# Crystals that contain rhodium: density of states near the Fermi level, volume per atom and density

The table below gives the density of states near the Fermi level, volume per atom and density of 11 crystals that contain rhodium, which I calculated with AM05 in VASP.

| crystal | structure | DOS within 0.2 eV of the Fermi level (states/eV per atom) | volume per atom (Å³) | density (g/cm³) |
|---|---|---|---|---|
| Cu7Rh | Fm-3m | 0.5 | 11.7 | 9.726 |
| Mn2CoRhGe2 | P-6m2 | 0.7 | 12.7 | 9.098 |
| Al3Rh2Ru | P4/mmm | 0.3 | 13.1 | 8.199 |
| RhRu | C2 | 0.9 | 13.2 | 12.795 |
| TaNbRhRu5 | Pmm2 | 1.0 | 14.2 | 12.898 |
| HfRh3 | Cu3Au type | 0.9 | 14.6 | 13.843 |
| RhGe | Pnma | 0.4 | 14.8 | 9.874 |
| RhIrW6 | Pm-3 | 1.0 | 15.0 | 19.289 |
| CdRh2Ge3 | Fmm2 | 0.4 | 16.2 | 9.156 |
| BaRh2As2 | I4/mmm | 0.6 | 20.7 | 7.926 |
| ThRh | Cmcm | 0.6 | 22.3 | 12.447 |

Among the 3 entries that contain germanium, the density of states near the Fermi level averages 0.5 states/eV per atom. The remaining crystals average 0.7 states/eV per atom. I see a general tendency for density of states near the Fermi level and density to increase together. The tendency does not hold for Mn2CoRhGe2 and RhGe. Although Mn2CoRhGe2 has the higher density of states near the Fermi level, 0.7 states/eV per atom compared with 0.4 states/eV per atom, its density of 9.098 g/cm³ is lower than the 9.874 g/cm³ of RhGe. BaRh2As2 and CdRh2Ge3 likewise go against the tendency. Although BaRh2As2 has the higher density of states near the Fermi level of the two, at 0.6 states/eV per atom versus 0.4 states/eV per atom for CdRh2Ge3, its density of 7.926 g/cm³ is lower than that of CdRh2Ge3, which is 9.156 g/cm³.